In SevenNet, we ran SevenNet-l3i5 calculations on 8 crystals that contain carbon. The table holds the resulting mean nearest-neighbour distance and formation energy.

| crystal | mean nearest-neighbour distance (Å) | formation energy (eV/atom) |
|---|---|---|
| Ag2BC2 (I4/mmm) | 1.782 | 1.16 |
| LuNi2B2C (I4/mmm) | 1.846 | -0.55 |
| SiC (P4_2/mnm) | 1.874 | -0.22 |
| Si3GeSnC3 (P3m1) | 2.005 | 0.32 |
| ZrAl4C4 (P-3m1) | 2.050 | -0.32 |
| Ta4CrC5 (R-3m) | 2.197 | -0.46 |
| Zr4CN (Cmmm) | 2.277 | -0.91 |
| Zr2Hf3C5 (Immm) | 2.332 | -0.94 |

On the whole, the mean nearest-neighbour distance falls as the formation energy rises: where the formation energy is higher, the mean nearest-neighbour distance is mostly smaller. Not every pair fits. Take Si3GeSnC3 (formation energy 0.32 eV/atom, mean nearest-neighbour distance 2.005 Å) and LuNi2B2C (formation energy -0.55 eV/atom, mean nearest-neighbour distance 1.846 Å): Si3GeSnC3 has the higher formation energy, yet its mean nearest-neighbour distance is larger.